### Calculated maximum atomic spin moments of crystals of three elements

In the unnamed code, with r2SCAN, the maximum atomic spin moments were calculated for 15 crystals of three elements, and the table reports the results. Unlike the other columns, the mean atomic mass comes from the formula rather than from the calculations.

| crystal | max. spin moment of an atom (μB) | mean atomic mass (u) |
|---|---|---|
| Nb3Co8Mo (P-4m2) | 1.72 | 70.51 |
| Mn4Ni7Pt5 (Cmm2) | 3.80 | 100.38 |
| LaTiO3 (P3m1) | 0.70 | 46.95 |
| V4SeS7 (R3m) | 1.10 | 42.26 |
| ZnFeO2 (P4/mmm) | 3.50 | 38.31 |
| MnSO4 (Cmcm) | 4.20 | 25.17 |
| CoCu2Ag (P3m1) | 2.07 | 73.47 |
| Fe3CoNi8 (Pmmm) | 3.18 | 58.00 |
| Zr2VN3 (I4/mmm) | 1.86 | 45.90 |
| Cs3CoF6 (Fm-3m) | 3.10 | 57.17 |
| TiAlCu2 (P4/mmm) | 0.76 | 50.49 |
| Ga2CoNi (P4/mmm) | 0.72 | 64.27 |
| Lu2NiO4 (I4/mmm) | 1.50 | 67.52 |
| Na3CrI6 (P-31c) | 3.12 | 88.24 |
| HoOs2Sn2 (I4/mmm) | 3.75 | 156.56 |

In this table, the maximum atomic spin moment and the mean atomic mass show no clear relation. Consider Mn4Ni7Pt5 and HoOs2Sn2: the maximum atomic spin moments are nearly equal, 3.80 μB and 3.75 μB, but the mean atomic masses are 100.38 u and 156.56 u.